We ran revPBE calculations in SIESTA 5.4.2 for 9 crystals that contain zirconium and report their mean nearest-neighbour distance, density, minimum optical phonon frequency and minimum direct gap in the following table.

```
crystal             mean nearest-neighbour distance (Å)  density (g/cm³)  min. optical phonon at Γ (cm⁻¹)  minimum direct gap (eV)
ZrZnCu2S4 (I-4)                                    2.38             4.04                               67                     1.40
ZrGeN2 (R-3m)                                      2.32             5.94                             −151                     1.15
Ba2ZrSnO6 (P4/mmm)                                 2.29             6.30                               83                     1.83
ZrSnPb2O6 (P4/mmm)                                 2.26             8.08                             −106                     2.05
Ca2ZrSnO6 (P4/mmm)                                 2.23             4.52                             −144                     2.49
RbZr2InO6 (I-42m)                                  2.21             5.66                             −133                     1.51
ZrHf3O8 (P-43m)                                    2.11             9.17                             −137                     4.35
Zr2HfO6 (C2)                                       1.97             3.30                               19                     4.85
ZrSiO4 (Cmmm)                                      1.88             4.74                              131                     1.31
```

At the top of the range in minimum optical phonon frequency sits ZrSiO4 with 131 cm⁻¹, and at the bottom ZrGeN2 with −151 cm⁻¹. The minimum optical phonon frequency does not follow the density in any clear way in this set.

In the phonon table, negative frequencies are how the code reports imaginary frequencies. An imaginary frequency means the structure is not stable in this form.